Films with (110) faces: work function, surface energy and density of states near the Fermi level

I calculated the work function, surface energy and density of states near the Fermi level of 15 films with (110) faces with PBE in the unnamed code, and the table below lists the results.

| crystal | crystal structure | film | work function (eV) | surface energy (J/m²) | DOS within 0.2 eV of the Fermi level (states/eV per atom) |
|---|---|---|---|---|---|
| NbN(110) | zinc blende | 6.7 Å | 4.2 | 0.655 | 0.22 |
| In2Au(110) | antifluorite | 11.8 Å | 4.2 | 0.524 | 0.42 |
| TiH2(110) | fluorite | 4.7 Å | 3.3 | 1.585 | 0.58 |
| HfTiSi2(110) | P2_1/m | 12.0 Å | 3.4 | 2.077 | 0.65 |
| SrEuO2(110) | P4/mmm | 7.7 Å | 2.1 | 0.506 | 0.66 |
| CoSi(110) | CsCl type | 17.7 Å | 4.8 | 0.859 | 0.66 |
| IrO2(110) | rutile | 9.6 Å | 6.0 | 1.463 | 0.70 |
| FeCo(110) | CsCl type | 4.0 Å | 4.7 | 2.268 | 0.77 |
| YCu(110) | CsCl type | 9.7 Å | 3.2 | 1.065 | 0.85 |
| AlCo(110) | CsCl type | 6.0 Å | 4.8 | 2.183 | 0.88 |
| ScAg2(110) | I4/mmm | 5.0 Å | 3.8 | 1.024 | 0.94 |
| MnCo2Pd(110) | P4mm | 3.9 Å | 4.5 | 1.887 | 1.18 |
| Tl2WCl6(110) | Fm-3m | 7.1 Å | 4.6 | 0.050 | 1.30 |
| HfTi3(110) | P4/mmm | 4.2 Å | 4.0 | 1.389 | 1.43 |
| TiAl(110) | P4/mmm | 4.0 Å | 3.9 | 1.697 | 2.16 |

In this set the surface energy does not follow the density of states near the Fermi level in any clear way. The 4 crystals that contain titanium have a mean density of states near the Fermi level of 1.21 states/eV per atom, the others one of 0.78 states/eV per atom.